## Screening of crystals that contain manganese: mean nearest-neighbour distance and maximum atomic spin moment

Calculations with PBEsol in VASP provided the mean nearest-neighbour distance and maximum atomic spin moment of 12 crystals that contain manganese, which are presented in the following table.

```
crystal         structure  mean nearest-neighbour distance (Å)  max. spin moment of an atom (μB)
MnCo3          Cu3Au type                                2.429                             2.165
Mn2CoO4            spinel                                1.915                             2.182
Mn2Fe2Co             I4mm                                2.397                             2.469
LiMn4O8              R-3m                                1.922                             2.619
Mn2ZnNi            P4/mmm                                2.500                             3.170
Ba2Mn3As2O2        I4/mmm                                2.315                             3.394
MnFe2Ni5Pd4          P4mm                                2.532                             3.495
MnRh2Si           Heusler                                2.560                             3.597
Mn2Pt2SnSb            R3m                                2.639                             3.670
MnFePt6            I4/mmm                                2.728                             3.689
MnPdSb       half-Heusler                                2.650                             3.847
MnCu2GeTe4          I-42m                                2.563                             3.867
```

In the majority of cases, the crystals of larger maximum atomic spin moment are also those of larger mean nearest-neighbour distance. An exception is LiMn4O8. Its maximum atomic spin moment (2.619 μB) is larger than that of MnCo3 (2.165 μB), yet its mean nearest-neighbour distance, 1.922 Å, is smaller than the 2.429 Å of MnCo3.

A further exception concerns MnCu2GeTe4 and MnFePt6: MnCu2GeTe4 has the larger maximum atomic spin moment (3.867 μB against 3.689 μB), yet its mean nearest-neighbour distance is smaller than that of MnFePt6 (2.563 Å against 2.728 Å). The maximum atomic spin moment ranges from 2.165 μB for MnCo3 to 3.867 μB for MnCu2GeTe4.